For 9 point defects in crystals that contain palladium, the distance to the site's neighbours, density of states near the Fermi level and change in volume per atom were calculated with r2SCAN, using VASP, and the results are collected in the following table.

```
crystal     crystal structure                                             defect  mean distance to neighbours (Å)  DOS within 0.4 eV of the Fermi level (states/eV per atom)  change in volume (%)
PdIrGe                 P4/nmm                         Si-doped, cell of 24 atoms                            2.386                                                        0.6                  −0.5
CoNi2PdSi4                 Pm                                           12.5% Pt                            2.420                                                        0.3                   1.8
V3Pd                    Pm-3n                         Ag-doped, cell of 32 atoms                            2.704                                                        1.3                   0.5
Li2ZnPd4Sn               R-3m                         In-doped, cell of 32 atoms                            2.725                                                        0.4                   1.8
Li2CdPd               Heusler                         Sb-doped, cell of 32 atoms                            2.766                                                        0.3                   3.1
Pd2PtIrSi4                 Pm                                             25% Cd                            2.772                                                        0.2                   3.7
PdIr2W                  P-6m2  25% Au, +0.75% biaxial strain in the (0001) plane                            2.825                                                        0.6                   0.9
Ga3Pd7                   C2/m                                           7.14% In                            2.858                                                        0.3                   1.8
Sr2InPd2                 C2/c                                             25% Ag                            2.859                                                        0.5                   2.8
```

The density of states near the Fermi level and the change in volume per atom tend to move in opposite directions: where the density of states near the Fermi level is higher, the change in volume per atom is usually smaller. Compare Sr2InPd2 with 25% Ag with CoNi2PdSi4 with 12.5% Pt. The density of states near the Fermi level is higher for Sr2InPd2 with 25% Ag (0.5 states/eV per atom, against 0.3 states/eV per atom), while the change in volume per atom of Sr2InPd2 with 25% Ag is larger (2.8 %, against 1.8 %).